Defect formation energy and maximum shift of a host atom computed for point defects in crystals that contain lanthanum

Calculated defect formation energy and maximum shift of a host atom of 8 point defects in crystals that contain lanthanum (LDA, VASP).

```
crystal    crystal structure                                     defect  defect formation energy (eV)  max. shift of a host atom (Å)
LaTaO4                Cmc2_1               La vacancy, cell of 23 atoms                        12.922                          0.980
LiLa4CuO8               Cmmm           F interstitial, cell of 29 atoms                        -1.539                          0.361
LaYTa2O8                  C2  O vacancy (site 4 of 4), cell of 23 atoms                         6.962                          0.283
KLaTi2O6              P4/mmm               La vacancy, cell of 39 atoms                        13.353                          0.128
LaB4C2                P4/mmm                B vacancy, cell of 27 atoms                        -0.649                          0.111
LaYO3                   P3m1  O vacancy (4-fold site), cell of 29 atoms                         7.243                          0.099
La2NiSi3               P-6m2           H interstitial, cell of 25 atoms                        -0.646                          0.090
LaSe               rock salt               Se vacancy, cell of 31 atoms                         0.648                          0.026
```

The maximum shift of a host atom ranges from 0.026 Å for the Se vacancy in LaSe to 0.980 Å for the La vacancy in LaTaO4. No clear link between defect formation energy and maximum shift of a host atom appears in these data. Mean maximum shift of a host atom: 0.370 Å for the 5 crystals that contain oxygen, 0.076 Å for the rest. Defect energies are for neutral defects, with atoms exchanged with the pure elements.